The table lists the effective hole mass and minimum direct gap of 7 crystals of space group P-43m, calculated with PBE in FLEUR. Structural relaxation was done beforehand with PBEsol, a different method from that of the calculations themselves.

| crystal | hole mass (mₑ) | minimum direct gap (eV) |
|---|---|---|
| Al4Sb3As | 0.183 | 0.95 |
| Cd4TeS3 | 0.235 | 0.75 |
| Cd4SeS3 | 0.260 | 0.97 |
| Zn4SeS3 | 0.335 | 1.93 |
| Si3SnC4 | 0.601 | 1.82 |
| GaAl3N4 | 0.630 | 3.44 |
| ScB3N4 | 1.605 | 3.58 |

Of the crystals in the table, ScB3N4 has the largest minimum direct gap at 3.58 eV, and Cd4TeS3 has the smallest, at 0.75 eV. On the whole, the effective hole mass and the minimum direct gap rise together: where the effective hole mass is larger, the minimum direct gap is mostly larger too. The trend does not hold everywhere. Compared with Al4Sb3As, Cd4TeS3 has a larger effective hole mass (0.235 mₑ against 0.183 mₑ), but its minimum direct gap is smaller (0.75 eV against 0.95 eV). On average, the minimum direct gap is 1.22 eV for the 3 crystals that contain sulfur and 2.45 eV for the rest.